Calculations with PBE, run in GPAW with local orbitals, provide the work function and surface energy of the 9 films that contain arsenic below.

| crystal | crystal structure | film | work function (eV) | surface energy (J/m²) |
|---|---|---|---|---|
| GaCo2As(001) | P2_1 | 9.4 Å | 4.3 | 1.36 |
| B2AsN(010) | C2/m | 3.9 Å | 4.7 | 1.25 |
| Mn2As(001) | P4/nmm | 12.6 Å | 3.6 | 1.22 |
| Ga5Sb2As3(100) | C2 | 4.7 Å | 4.0 | 0.79 |
| AlBAs2(11-20) | R3m | 5.6 Å | 4.8 | 0.69 |
| PtAs2(10-11) | P-3m1 | 15.7 Å | 4.8 | 0.57 |
| CaAl2InAs(11-20) | P3m1 | 8.8 Å | 3.5 | 0.47 |
| GaInSbAs(010) | Pmm2 | 19.8 Å | 4.3 | 0.42 |
| GaIn2Sb2As(010) | Imm2 | 13.5 Å | 4.3 | 0.41 |

The table reveals no clear link between the surface energy and the work function.